**Summary of maximum instantaneous d-shell moment, maximum lasting d-shell moment, quasiparticle mass enhancement and Sommerfeld coefficient for crystals of three elements**

The following table gives maximum instantaneous d-shell moment, maximum lasting d-shell moment, quasiparticle mass enhancement and Sommerfeld coefficient for 12 crystals of three elements. These are calculated values, obtained with w2dynamics at the PBEsol+DMFT level. The crystal structures were relaxed beforehand with r2SCAN. DMFT describes the paramagnet at 600 K.

| crystal | max. instantaneous moment of a d shell (μB) | max. lasting moment of a d shell (μB) | mass enhancement | Sommerfeld coefficient γ (mJ/(K²·mol of atoms)) |
|---|---|---|---|---|
| Sr2MoO4 (I4/mmm) | 1.9 | 0.87 | 2.048 | 1.75 |
| TaVB4 (Pmma) | 1.8 | 0.27 | 1.207 | 1.27 |
| CoRu5Sn6 (C2/m) | 1.7 | 1.29 | 2.208 | 6.76 |
| TiTaAl4 (Amm2) | 1.6 | 0.10 | 1.066 | 1.03 |
| NbSiC2 (P6_3mc) | 1.6 | 0.10 | 1.069 | 1.11 |
| TiZnH6 (R-3m) | 1.6 | 0.23 | 1.208 | 0.88 |
| Ti3AlC (Pm-3m) | 1.6 | 0.12 | 1.182 | 1.52 |
| HfNbN2 (Pmm2) | 1.6 | 0.13 | 1.078 | 1.46 |
| Ti3AlN2 (P6_3/mmc) | 1.5 | 0.14 | 1.180 | 1.73 |
| LaRhSi (P2_13) | 1.1 | 0.03 | 1.028 | 0.73 |
| ZrZnNi4 (F-43m) | 1.0 | 0.07 | 1.388 | 1.78 |
| Ni4Si5Ge3 (P-43m) | 1.0 | 0.02 | 1.075 | 0.80 |

On the whole, crystals with a larger maximum lasting d-shell moment also have a larger maximum instantaneous d-shell moment. Ti3AlN2 and TiTaAl4 are an exception: the maximum lasting d-shell moment of Ti3AlN2 is larger (0.14 μB against 0.10 μB), but its maximum instantaneous d-shell moment of 1.5 μB is smaller than that of TiTaAl4 (1.6 μB). At the top of the range for maximum lasting d-shell moment is CoRu5Sn6, with 1.29 μB. At the bottom is Ni4Si5Ge3, with 0.02 μB.